# Table of substitution energy and density of states near the Fermi level for copper-doped crystals

Listed are 9 copper-doped crystals and their substitution energy and density of states near the Fermi level. The calculations used PBEsol and were carried out in the unnamed code.

```
crystal     crystal structure                                                                defect  substitution energy (eV)  DOS within 0.4 eV of the Fermi level (states/eV per atom)
Li4TiNb3                 R-3m     Cu-doped, −1% biaxial strain in the (111) plane, cell of 32 atoms                     -1.14                                                       0.67
NiTe                NiAs type  Cu-doped, +0.5% biaxial strain in the (0001) plane, cell of 32 atoms                      0.42                                                       0.61
TiCo2             cubic Laves                                            Cu-doped, cell of 24 atoms                      0.64                                                       1.38
ZrNi2Si2               I4/mmm                                            Cu-doped, cell of 25 atoms                      0.75                                                       0.55
Al4Ni3Rh               P4/mmm                                            Cu-doped, cell of 32 atoms                      0.85                                                       0.45
NiMoP                   P-62m                                            Cu-doped, cell of 27 atoms                      1.11                                                       0.66
ZrTiSi2Ge2                 C2                                            Cu-doped, cell of 36 atoms                      1.44                                                       0.43
Co3NiSi4                   R3                                            Cu-doped, cell of 32 atoms                      1.48                                                       0.36
PdPtSi2                Pmc2_1                                            Cu-doped, cell of 32 atoms                      1.49                                                       0.27
```

At one end of the density of states near the Fermi level column stands Cu-doped TiCo2 with 1.38 states/eV per atom. At the other end stands Cu-doped PdPtSi2 with 0.27 states/eV per atom. In most pairs of crystals, the one with the higher density of states near the Fermi level has the lower substitution energy.

Cu-doped NiMoP and Cu-doped ZrNi2Si2 go against this. Although Cu-doped NiMoP has the higher density of states near the Fermi level of the two (0.66 states/eV per atom and 0.55 states/eV per atom), its substitution energy of 1.11 eV is higher than the 0.75 eV of Cu-doped ZrNi2Si2. Taken as a group, the 4 crystals that contain silicon have a mean density of states near the Fermi level of 0.40 states/eV per atom. The remaining crystals have a mean of 0.75 states/eV per atom.